The mean nearest-neighbour distance, density and density of states near the Fermi level of crystals of space group R-3m

For 14 crystals of space group R-3m I calculated the mean nearest-neighbour distance, density and density of states near the Fermi level with PBEsol, using VASP, and the following table sets out the results. Unlike the other values, the mean atomic mass follows from the chemical formula and not from the calculations.

| crystal | mean nearest-neighbour distance (Å) | mean atomic mass (u) | density (g/cm³) | DOS within 0.2 eV of the Fermi level (states/eV per atom) |
|---|---|---|---|---|
| FeAu | 2.7212 | 126 | 14.46 | 0.9 |
| WMoC2 | 2.1673 | 76 | 12.32 | 0.6 |
| AgAu3Se2 | 2.6933 | 143 | 12.00 | 0.4 |
| TiTa | 2.9068 | 114 | 10.91 | 1.5 |
| Hf5Si4N | 2.5400 | 102 | 9.99 | 0.4 |
| FeNi3 | 2.4578 | 58 | 9.13 | 1.2 |
| CoGe | 2.4299 | 66 | 8.90 | 0.8 |
| Fe2Co4AgSi | 2.3552 | 60 | 8.88 | 0.4 |
| Zr5CN4 | 2.2813 | 52 | 7.25 | 0.3 |
| Zr4MoC5 | 2.2854 | 52 | 7.12 | 0.2 |
| CdSnTe2 | 3.0464 | 122 | 6.98 | 0.3 |
| Al4CoNi3 | 2.4564 | 43 | 6.12 | 0.5 |
| LaCuPO | 2.3228 | 62 | 6.07 | 0.5 |
| ZrTiC2 | 2.2233 | 41 | 5.97 | 0.2 |

Where the mean nearest-neighbour distance is larger, the mean atomic mass is mostly higher as well. Not every pair fits. For Al4CoNi3 and WMoC2 the mean nearest-neighbour distance is 2.4564 Å and 2.1673 Å, the mean atomic mass 43 u and 76 u, so Al4CoNi3 has the lower mean atomic mass in spite of its larger mean nearest-neighbour distance.